**Density, volume per atom and isotopically pure lattice thermal conductivity at 300 K for a set of crystals that contain arsenic**

This table holds 8 crystals that contain arsenic. The density, volume per atom and isotopically pure lattice thermal conductivity at 300 K shown for each were calculated with PET-OMat-S in UPET.

```
crystal     structure  density (g/cm³)  volume per atom (Å³)  lattice thermal conductivity at 300 K, single isotopes (W/(m K))
Al3GaAs2N2      P-4m2            4.158                16.401                                                              18.7
AlGa2As2P       I-4m2            4.233                22.703                                                              34.4
Al2In2AsP3       Amm2            3.887                24.107                                                              23.7
AlIn2AsP2       I-4m2            4.302                25.313                                                              17.6
Al4CdAs4Te        R3m            4.201                25.598                                                               8.1
SrCd2As2        P-3m1            5.797                26.483                                                               2.1
Al2In3As5         R3m            4.740                27.079                                                              14.6
In2SbAs          P3m1            5.342                33.132                                                               8.2
```

No crystal in the table has a volume per atom above that of In2SbAs (33.132 Å³) or below that of Al3GaAs2N2 (16.401 Å³). I see a tendency for density and volume per atom to go up together, with some exceptions. Among the exceptions I count Al3GaAs2N2 and Al2In2AsP3. Here the crystal with the higher density, Al3GaAs2N2 (4.158 g/cm³ against 3.887 g/cm³), has the smaller volume per atom (16.401 Å³ against 24.107 Å³). We can write the density as mean atomic mass over volume per atom. Taking u and Å³ as units, the factor 1.6605 turns this into g/cm³. Averaged over the 4 crystals that contain indium, the volume per atom is 27.408 Å³, against 22.796 Å³ for the rest. Compare Al3GaAs2N2 and Al4CdAs4Te: almost equal in density, at 4.158 g/cm³ and 4.201 g/cm³, yet far apart in volume per atom, at 16.401 Å³ and 25.598 Å³.